Each row of the table is one of 10 platinum-doped crystals that contain nickel, and the columns give the change in volume per atom, distance to the site's neighbours and substitution energy. All values come from calculations with PET-OMat-S, run in UPET 0.3.1.

```
crystal,crystal structure,defect,change in volume (%),mean distance to neighbours (Å),substitution energy (eV)
FeNiB,Amm2,"Pt-doped, cell of 24 atoms",3.057,2.55,0.510
CoNi3Si8,C2/m,"Pt-doped, cell of 36 atoms",1.946,2.48,-0.051
Ga5Ni,I4/mcm,"Pt-doped, cell of 24 atoms",1.902,2.69,-0.788
Ti2Ni,antifluorite,"Pt-doped, cell of 24 atoms",1.792,2.63,-1.409
Ta2Ni,I4/mcm,"Pt-doped, cell of 24 atoms",1.791,2.66,-0.579
LaNi2,cubic Laves,"Pt-doped, cell of 24 atoms",1.618,2.66,-1.291
MnNi,CsCl type,"Pt-doped, cell of 32 atoms",1.572,2.59,-0.517
LaNi2Ge2,I4/mmm,"Pt-doped, cell of 25 atoms",1.376,2.53,-0.543
BaHfAl6Ni4,P6/mmm,"Pt-doped, cell of 36 atoms",1.120,2.62,-1.016
NiRuSi4,P4/mmm,"Pt-doped, cell of 24 atoms",0.653,2.50,-0.527
```

The distance to the site's neighbours and the substitution energy tend to run in opposite directions here: a larger distance to the site's neighbours usually comes with a lower substitution energy. Not every pair follows the trend. Pt-doped Ga5Ni, whose distance to the site's neighbours is larger than that of Pt-doped Ti2Ni (2.69 Å versus 2.63 Å), has a substitution energy of -0.788 eV, which is higher than the -1.409 eV found for Pt-doped Ti2Ni. The substitution energy ranges from -1.409 eV for Pt-doped Ti2Ni to 0.510 eV for Pt-doped FeNiB.

The energies listed are for neutral defects. Atoms added or removed are exchanged with the pure elements.